A table of crystals of three elements: density, elastic constant C13 and shear modulus

The table brings together 17 crystals of three elements and their density, elastic constant C13 and shear modulus, every figure the result of a calculation with PET-MAD-S 1.6, run in UPET.

\begin{tabular}{lrrrr}
\hline
crystal & structure & density (g/cm³) & C13 (GPa) & shear modulus (GPa) \\
\hline
ScTiN2 & R-3m & 4.846 & 127 & 170.2 \\
Hf4TaN5 & I4/mmm & 14.009 & 101 & 109.8 \\
Ti5SiN8 & R-3m & 4.305 & 140 & 105.3 \\
Nb3CN2 & P-3m1 & 7.913 & 211 & 85.8 \\
ZrTi7S8 & P-6m2 & 4.620 & 82 & 78.6 \\
Ru4SiPb3 & R3 & 12.315 & 60 & 41.9 \\
Al5Sb3As2 & I-4m2 & 4.033 & 42 & 33.1 \\
Si6GePb3 & R3m & 5.463 & 36 & 30.5 \\
GaAlSb2 & R3m & 4.833 & 27 & 27.1 \\
Zn5Cd2S7 & R3m & 4.354 & 45 & 26.0 \\
MgPb3Se4 & R-3m & 7.338 & 40 & 24.3 \\
GaInSe3 & P6\_3/mmc & 5.623 & 36 & 17.9 \\
Mg3TeS2 & P31m & 2.824 & 34 & 17.6 \\
GaInBi2 & R-3m & 8.813 & 40 & 16.2 \\
GeSnPb2 & R3m & 7.096 & 27 & 15.7 \\
Cd2HgSe3 & P3m1 & 6.282 & 34 & 14.3 \\
K4PCl & P-6m2 & 1.971 & 3 & 6.9 \\
\hline
\end{tabular}

Of all the crystals here, Nb3CN2 has the highest elastic constant C13, at 211 GPa, and K4PCl the lowest elastic constant C13, at 3 GPa. Where the elastic constant C13 is higher, the shear modulus is usually higher as well. The trend is not without exceptions. The elastic constant C13 of GaInBi2 is higher than that of GaAlSb2, 40 GPa compared with 27 GPa, but the shear modulus of GaInBi2 is lower: 16.2 GPa against 27.1 GPa. The 4 crystals that contain nitrogen have a mean elastic constant C13 of 145 GPa, against 39 GPa for the rest.